# Calculated formation energy and c-axis Drude plasma energy of crystals of space group P4/nmm

The table lists 9 crystals of space group P4/nmm with their formation energy and c-axis Drude plasma energy. All values were calculated with r2SCAN in the unnamed plane-wave code.

| crystal | formation energy (eV/atom) | c-axis Drude plasma energy (eV) |
|---|---|---|
| CaGaO | -1.882 | 1.0 |
| TaSiP | -0.657 | 2.6 |
| TaVSi | -0.213 | 2.7 |
| ZrTaSi | -0.761 | 2.7 |
| TiTaSi | -0.546 | 2.8 |
| HfTaSi | -0.696 | 2.9 |
| LaRuC | -0.106 | 3.2 |
| VSiGe | -0.219 | 3.9 |
| InCu2 | 0.040 | 8.9 |

Crystals with a higher formation energy mostly have a higher c-axis Drude plasma energy as well. Compare TaVSi with HfTaSi. The formation energy is -0.213 eV/atom for TaVSi and -0.696 eV/atom for HfTaSi. The c-axis Drude plasma energy is 2.7 eV for TaVSi and 2.9 eV for HfTaSi, so it is lower for the crystal with the higher formation energy.